The table below lists the band gaps of 9 crystals that contain phosphorus, calculated at the HSE06@PBE level with GPAW. The geometries used here are those obtained from an earlier relaxation with r2SCAN. The mean atomic mass is derived from the formula, not from the calculations.

```json
[
  {"crystal": "GaInP2 (R3m)", "band gap (eV)": 1.4, "mean atomic mass (u)": 62},
  {"crystal": "AlB3P4 (Cm)", "band gap (eV)": 1.2, "mean atomic mass (u)": 23},
  {"crystal": "Al4SbP3 (R3m)", "band gap (eV)": 0.7, "mean atomic mass (u)": 40},
  {"crystal": "Mg2PBr (P-6m2)", "band gap (eV)": 1.6, "mean atomic mass (u)": 40},
  {"crystal": "Al3SbAsP (Cm)", "band gap (eV)": 1.3, "mean atomic mass (u)": 51},
  {"crystal": "B2PN (R3m)", "band gap (eV)": 1.2, "mean atomic mass (u)": 17},
  {"crystal": "Zr7P4O8 (P-1)", "band gap (eV)": 1.4, "mean atomic mass (u)": 47},
  {"crystal": "GaP (R-3m)", "band gap (eV)": 1.4, "mean atomic mass (u)": 50},
  {"crystal": "AlPO4 (P2_1)", "band gap (eV)": 7.5, "mean atomic mass (u)": 20}
]
```

The largest band gap belongs to AlPO4 (7.5 eV) and the smallest to Al4SbP3 (0.7 eV). The band gap and the mean atomic mass do not appear to be related in any consistent way here.